Ran 10 films that contain gallium in VASP with PBEsol. The table lists the resulting band gap, mean nearest-neighbour distance and electron affinity.

```
crystal,crystal structure,film,band gap (eV),mean nearest-neighbour distance (Å),electron affinity (eV)
Ga3As2P(10-10),P6_3mc,10.2 Å,0.94,2.378,3.98
Ga3In2As4P(100),I-4m2,8.2 Å,0.93,2.468,3.99
Ga2In3Sb5(100),C2,10.1 Å,0.78,2.780,4.05
Al3GaSb4(11-20),R3m,8.7 Å,0.61,2.654,4.19
GaN(110),zinc blende,9.6 Å,1.60,1.903,4.24
GaP(110),–,"8 Å, P at the surface",1.11,2.330,4.24
Ga2AsN(100),Pmn2_1,5.4 Å,0.92,2.042,4.32
Ga5As2P3(100),C2,4.4 Å,0.18,2.523,4.59
ScGaHgO4(11-20),R3m,8.3 Å,1.47,1.984,4.63
GaInTeS(100),Pmn2_1,8.2 Å,0.47,2.579,4.94
```

Ga2In3Sb5(100) has the largest mean nearest-neighbour distance in the table, 2.780 Å. GaN(110) has the smallest, 1.903 Å. Mean nearest-neighbour distance and band gap tend to move in opposite directions here. There are exceptions. Compare Ga2In3Sb5(100) and Ga5As2P3(100). Ga2In3Sb5(100) has the larger mean nearest-neighbour distance, 2.780 Å against 2.523 Å. But its band gap is larger, 0.78 eV against 0.18 eV. Same for Ga3As2P(10-10) and Ga2AsN(100). Ga3As2P(10-10) has the larger mean nearest-neighbour distance, 2.378 Å against 2.042 Å. Its band gap of 0.94 eV is still larger than the 0.92 eV of Ga2AsN(100).